Calculated work function, surface energy, density of states near the Fermi level and mean nearest-neighbour distance of films with (0001) faces

For 6 films with (0001) faces I ran WC calculations in SIESTA 5.4.2. The table shows the resulting work function, surface energy, density of states near the Fermi level and mean nearest-neighbour distance.

```
crystal       crystal structure   film  work function (eV)  surface energy (J/m²)  DOS within 0.2 eV of the Fermi level (states/eV per atom)  mean nearest-neighbour distance (Å)
Pb(0001)                    hcp  8.8 Å               3.893                    0.5                                                      0.933                                 3.50
Li3Ag(0001)            P6_3/mmc  4.6 Å               3.048                    0.8                                                      0.482                                 2.65
Ag3Sn(0001)            P6_3/mmc  9.5 Å               4.385                    0.8                                                      0.290                                 2.93
Ti2O3(0001)                R-3c  4.6 Å               3.153                    1.4                                                      0.625                                 1.87
CoNi2(0001)               P-3m1  6.0 Å               4.843                    2.4                                                      1.373                                 2.42
Fe3Ni2(0001)               R-3m  8.1 Å               3.410                    2.9                                                      1.269                                 2.32
```

Of all the entries, Fe3Ni2(0001) comes out with the highest surface energy (2.9 J/m²), while the lowest surface energy belongs to Pb(0001) (0.5 J/m²). As a rough trend, the entries with a higher surface energy have a smaller mean nearest-neighbour distance. It doesn't hold for every pair. For CoNi2(0001) I get a surface energy of 2.4 J/m² and a mean nearest-neighbour distance of 2.42 Å, for Ti2O3(0001) a surface energy of 1.4 J/m² and a mean nearest-neighbour distance of 1.87 Å, so CoNi2(0001) has the higher surface energy but its mean nearest-neighbour distance is larger.